### Change in volume per atom and distance to the site's neighbours for phosphorus-doped crystals

For 9 phosphorus-doped crystals, the table shows change in volume per atom and distance to the site's neighbours. These are results of PET-OMat-S+D3(BJ) calculations run in UPET.

```
crystal,crystal structure,defect,change in volume (%),mean distance to neighbours (Å)
C,diamond,"P-doped, cell of 54 atoms",2.38,1.6945
SiC,P6_3mc,"P-doped, cell of 32 atoms",3.51,2.1245
ZnCdSeS,Pmm2,"P-doped, cell of 32 atoms",0.31,2.3808
SiGe7,P3m1,"P-doped, cell of 72 atoms",-0.37,2.3988
WSeS,P6_3mc,"P-doped, cell of 24 atoms",-0.36,2.4411
WMoSe4,P-3m1,"P-doped, cell of 36 atoms",-0.64,2.4430
W3MoSe8,Pmm2,"P-doped, cell of 24 atoms",-0.91,2.4469
GeSnSe3S,P3m1,"P-doped, cell of 24 atoms",-1.66,2.4587
HfSe2,CdI2 type,"P-doped, −1.5% biaxial strain in the (0001) plane, cell of 27 atoms",-0.57,2.5236
```

The smallest distance to the site's neighbours is that of P-doped C, 1.6945 Å. The largest is that of P-doped HfSe2, 2.5236 Å. As a rule, though with exceptions, a crystal with a larger change in volume per atom here has a smaller distance to the site's neighbours. Not every pair follows the tendency. P-doped HfSe2 has a larger change in volume per atom than P-doped W3MoSe8 (−0.57 % and −0.91 %), but its distance to the site's neighbours is larger (2.5236 Å and 2.4469 Å). Taking the 6 crystals that contain selenium, the distance to the site's neighbours averages 2.4490 Å, against 2.0726 Å for the remainder.